Using the unnamed code with r2SCAN+D3(BJ), the band gap and mean nearest-neighbour distance were calculated for 17 crystals that contain indium, and the table below presents them side by side. The mean atomic mass given in the table is not a result of the calculations but follows directly from the chemical formula.

```
crystal,structure,mean atomic mass (u),band gap (eV),mean nearest-neighbour distance (Å)
Al2InAsN2,P3m1,45,0.00,2.06
InAu3Sb2,I4/mmm,158,0.00,2.77
InB5PN5,P3m1,22,0.00,1.69
Ti3InN2,P6_3/mmc,48,0.00,2.22
In3Cu2,C2/m,94,0.00,2.71
LiIn2BiSeS,Imm2,93,0.00,2.58
Al2InB3N6,P-6m2,24,0.00,1.73
GaInSbAs,Cm,95,0.19,2.55
GaInTe2,P6_3mc,110,0.54,2.68
Ga2InAs2P,P3m1,73,0.57,2.43
In2AsP,P3m1,84,0.61,2.57
GaInAsP,Cm,73,0.79,2.45
GaInN2,Pmc2_1,53,0.89,1.99
YIn4N5,C2/m,62,0.91,2.30
AlGaIn2N4,I-4,48,1.39,1.96
AlInP2,R3m,51,1.66,2.40
AlInO3,R-3c,38,2.85,1.93
```

The 5 crystals that contain aluminium have a mean band gap of 1.18 eV, compared with 0.38 eV for the remaining ones. Comparing the band gap with the mean nearest-neighbour distance across the table, we find no consistent pattern connecting them.

These calculations cannot tell us whether each of the crystals can be made, and some of them have so far existed only on paper.